Calculations with PBEsol in CP2K 2026.2 give the band gaps for the 16 crystals that contain oxygen in the table below. The atomic positions and cell shapes come from an earlier relaxation with r2SCAN. We include the mean atomic mass for reference. It comes from the chemical formula, not from the calculations.

| crystal | band gap (eV) | mean atomic mass (u) |
|---|---|---|
| Al2SiO5 (Cmcm) | 5.71 | 20 |
| GeTe2O6 (P2_1/c) | 3.84 | 47 |
| ZrHfO4 (I4_1/amd) | 3.55 | 56 |
| SrMgO2 (Cmcm) | 3.46 | 36 |
| Zr2TiGeO8 (I-4) | 3.20 | 36 |
| HfSnO4 (Cm) | 2.62 | 60 |
| ZrHf2Pb3O9 (P4/mmm) | 2.33 | 81 |
| La3ScAl4O12 (Im-3m) | 2.31 | 38 |
| Hf2N2O (C2/m) | 2.00 | 80 |
| ScNbO4 (I-4m2) | 1.97 | 34 |
| ScAlO3 (cubic perovskite) | 1.44 | 24 |
| HfSnO4 (P4/mmm) | 0.76 | 60 |
| Ta2CoO6 (P4_2/mnm) | 0.36 | 57 |
| Ba2TaFeO6 (P4/mmm) | 0.00 | 61 |
| TiVO4 (I-4m2) | 0.00 | 27 |
| HfTiNb2O8 (Pm) | 0.00 | 45 |

Knowing the band gap of a crystal in this table tells us little about its mean atomic mass. A similar band gap does not guarantee a similar mean atomic mass. ZrHf2Pb3O9 has 2.33 eV and La3ScAl4O12 has 2.31 eV, but their mean atomic masses are 81 u and 38 u. Whether all of these crystals can be made is not something these calculations reveal. Some exist only on paper.